## Films with (100) faces: density of states near the Fermi level, mean nearest-neighbour distance, work function and surface energy

PBE calculations in Quantum ESPRESSO gave the density of states near the Fermi level, mean nearest-neighbour distance, work function and surface energy listed here for 9 films with (100) faces.

| crystal | crystal structure | film | DOS within 0.2 eV of the Fermi level (states/eV per atom) | mean nearest-neighbour distance (Å) | work function (eV) | surface energy (J/m²) |
|---|---|---|---|---|---|---|
| BaSi(100) | Cmcm | 5.0 Å | 1.164 | 2.8125 | 2.308 | 0.65 |
| NbPd3(100) | I4/mmm | 5.9 Å | 0.971 | 2.7117 | 4.551 | 2.08 |
| TiTa2W3(100) | P2/m | 5.6 Å | 1.248 | 2.6147 | 3.849 | 3.13 |
| ZrBrCl(100) | P4/nmm | 7.0 Å | 0.840 | 2.6057 | 3.275 | 0.06 |
| Cu5Pd(100) | C2/m | 12.7 Å | 0.365 | 2.5614 | 4.789 | 1.42 |
| WSiGe(100) | I4mm | 4.9 Å | 0.484 | 2.5239 | 4.779 | 2.06 |
| La2BiO2(100) | I4/mmm | 8.2 Å | 0.312 | 2.4811 | 2.816 | 0.75 |
| MnFeNiPd(100) | Ama2 | 4.3 Å | 0.995 | 2.4327 | 4.514 | 1.54 |
| Nb2CN(100) | C2/m | 6.7 Å | 0.453 | 2.1452 | 3.381 | 1.39 |

Cu5Pd(100) tops the table in work function with 4.789 eV, while BaSi(100) is at the bottom with 2.308 eV. Crystals with a higher surface energy mostly have a larger work function as well. Not all crystals follow this. TiTa2W3(100) has a higher surface energy than Cu5Pd(100) (3.13 J/m² against 1.42 J/m²) but a smaller work function (3.849 eV against 4.789 eV). Averaged over the 3 crystals that contain palladium, the work function is 4.618 eV. For the others it is 3.401 eV.